Band gaps of crystals of space group I4/mmm that contain oxygen

We calculate the band gaps of 8 crystals of space group I4/mmm that contain oxygen. We use LDA (VWN) and run the calculations in FLEUR. The table below shows the results. The crystal structures come from an earlier relaxation with PBE. Mean atomic mass is a property of the formula. It is not an output of the calculations.

```
crystal,mean atomic mass (u),band gap (eV)
Bi2SeO2,105.79,0.3
Ba2PbO4,77.98,1.2
BaO2,56.44,2.1
Ce2ZrO6,51.94,1.9
Sr2SnO4,51.14,2.4
Sr2AgO4,49.59,0.0
Sc2SeO2,40.18,1.1
Sc2SO2,30.79,1.6
```

At the top of the band gap scale stands Sr2SnO4, with 2.4 eV. At the bottom stands Sr2AgO4, with 0.0 eV. In this table the mean atomic mass and the band gap show no clear relation.